Table of band gaps for crystals of space group Fd-3m

The following table gives band gaps for 12 crystals of space group Fd-3m, as calculated by GPAW 26.7.0 at the GLLB-SC level. Crystal structures were relaxed with r2SCAN before these calculations. The mean atomic mass is not a calculated result. It follows from the chemical formula.

| crystal | band gap (eV) | mean atomic mass (u) |
|---|---|---|
| CsGaO2 | 5.922 | 58.66 |
| Si3N4 | 5.898 | 20.04 |
| TiO2 | 5.713 | 26.62 |
| GeO2 | 5.575 | 34.88 |
| Ge3N4 | 3.516 | 39.13 |
| In2Ge2O7 | 3.309 | 44.26 |
| TaAgO3 | 2.631 | 67.36 |
| Hf3N4 | 2.444 | 84.50 |
| SnS2 | 2.420 | 60.94 |
| In2Sn2O7 | 2.125 | 52.64 |
| Sn3N4 | 1.405 | 58.88 |
| GeSnTe2 | 0.469 | 111.63 |

Band gap and mean atomic mass tend to move in opposite directions across the table. One exception: band gap is 5.922 eV for CsGaO2 and 5.575 eV for GeO2, while mean atomic mass is 58.66 u for CsGaO2 and 34.88 u for GeO2, so the mean atomic mass of CsGaO2 is higher despite its larger band gap.